Effective electron mass, minimum direct gap and density of crystals that contain lanthanum

We calculated the effective electron mass, minimum direct gap and density of 14 crystals that contain lanthanum at the LDA level with CP2K. The values are listed in the table below.

| crystal | electron mass (mₑ) | minimum direct gap (eV) | density (g/cm³) |
|---|---|---|---|
| La2MgTiO6 (P2_1/c) | 2.084 | 3.372 | 6.3 |
| LaYSc2O6 (Cm) | 1.331 | 3.312 | 5.4 |
| LaVO4 (I4_1/amd) | 1.052 | 2.977 | 4.8 |
| LaYSc2O6 (I-42m) | 0.865 | 3.138 | 5.6 |
| LaSc2S4I (P4/mmm) | 0.713 | 0.428 | 3.5 |
| La2ZnSnO6 (R-3) | 0.522 | 3.233 | 7.4 |
| La2SeCl2F2 (R-3m) | 0.513 | 2.584 | 5.2 |
| KLaTe2 (R-3m) | 0.410 | 1.806 | 5.0 |
| La3Ti2N3O4 (I-4m2) | 0.394 | 0.856 | 6.7 |
| LaSF (P4/nmm) | 0.389 | 1.153 | 5.8 |
| NaLaTe2 (R-3m) | 0.385 | 1.945 | 5.3 |
| RbLaSn2O6 (I-42m) | 0.318 | 1.522 | 7.1 |
| LaAl2BiO6 (R32) | 0.281 | 2.559 | 7.8 |
| La2CdS4 (spinel) | 0.204 | 0.730 | 4.5 |

The values of minimum direct gap span the interval between 0.428 eV, for LaSc2S4I, and 3.372 eV, for La2MgTiO6. Crystals with a larger effective electron mass generally also have a larger minimum direct gap, although the trend is not without exceptions. The trend does not hold for LaSc2S4I and LaAl2BiO6. The effective electron mass is larger for LaSc2S4I (0.713 mₑ) than for LaAl2BiO6 (0.281 mₑ), but the minimum direct gap of LaSc2S4I, 0.428 eV, is smaller than the 2.559 eV of LaAl2BiO6. Taking the 3 entries that contain sulfur separately, we obtain a mean minimum direct gap of 0.770 eV, against 2.482 eV for the rest of the table.